### Calculated band gap, surface energy and electron affinity for films that contain strontium

What follows is a table of band gap, surface energy and electron affinity for 8 films that contain strontium, computed with r2SCAN+D3(BJ)-ATM in the unnamed plane-wave code.

| crystal | crystal structure | film | band gap (eV) | surface energy (J/m²) | electron affinity (eV) |
|---|---|---|---|---|---|
| SrAlGaSe4(100) | P4/nbm | 11.5 Å | 2.567 | 0.36 | 3.719 |
| SrCaZn4P4(010) | C2/m | 6.0 Å | 1.069 | 0.98 | 3.115 |
| SrCl2(100) | Pnnm | 16.5 Å | 5.733 | 0.36 | 2.015 |
| Sr2ZnAsP(110) | Cmc2_1 | 12.2 Å | 1.024 | 1.07 | 1.685 |
| Sr2ZrTiO6(100) | I4/m | 5.6 Å | 4.068 | 1.24 | 1.585 |
| KSrCO3F(11-20) | P-6m2 | 10.5 Å | 4.320 | 0.58 | 1.405 |
| SrCa4O5(010) | C2/m | 3.4 Å | 2.680 | 1.39 | 1.094 |
| SrF2(311) | fluorite | 8.8 Å | 5.881 | 1.13 | 0.961 |

Crystals with a higher surface energy mostly have a smaller electron affinity, though not in every case. Compare Sr2ZnAsP(110) with KSrCO3F(11-20): Sr2ZnAsP(110) has the higher surface energy, 1.07 J/m² against 0.58 J/m², while its electron affinity of 1.685 eV is larger than the 1.405 eV of KSrCO3F(11-20).